The table below lists the density of states near the Fermi level and maximum atomic spin moment of 9 point defects in crystals that contain vanadium, as calculated with PBE in SIESTA 5.4.2.

\begin{tabular}{lrrrr}
\hline
crystal & crystal structure & defect & DOS within 0.4 eV of the Fermi level (states/eV per atom) & max. spin moment of an atom (μB) \\
\hline
TiVW2O8 & Immm & V-on-W antisite, cell of 36 atoms & 0.38 & 1.84 \\
ZrTi2VC4 & Pmmm & Mn-doped, cell of 32 atoms & 0.30 & 2.27 \\
Sc3V3Tl2C2 & P-4m2 & 25\% Au & 0.61 & 1.21 \\
NbVO4 & Pmma & O vacancy (next to 1 Nb and 2 V), cell of 23 atoms & 0.42 & 1.62 \\
V3Al3C4O4 & Pm & 25\% F & 0.31 & 1.80 \\
VIr2RuO8 & Cmm2 & O vacancy (site 3 of 4), cell of 23 atoms & 0.58 & 0.81 \\
VBrO & – & 12.5\% Cl, sheet & 0.71 & 2.19 \\
TiVO4 & Cmmm & O vacancy (next to 2 Ti and 1 V), cell of 23 atoms & 0.46 & 1.42 \\
LuVFeO4 & R3m & O vacancy (next to 3 Lu and 1 V), cell of 27 atoms & 0.71 & 3.68 \\
\hline
\end{tabular}

A distinction can be drawn between the 3 crystals that contain titanium, with a mean density of states near the Fermi level of 0.38 states/eV per atom, and the rest, with 0.56 states/eV per atom. For these crystals, maximum atomic spin moment and density of states near the Fermi level appear to vary independently of each other.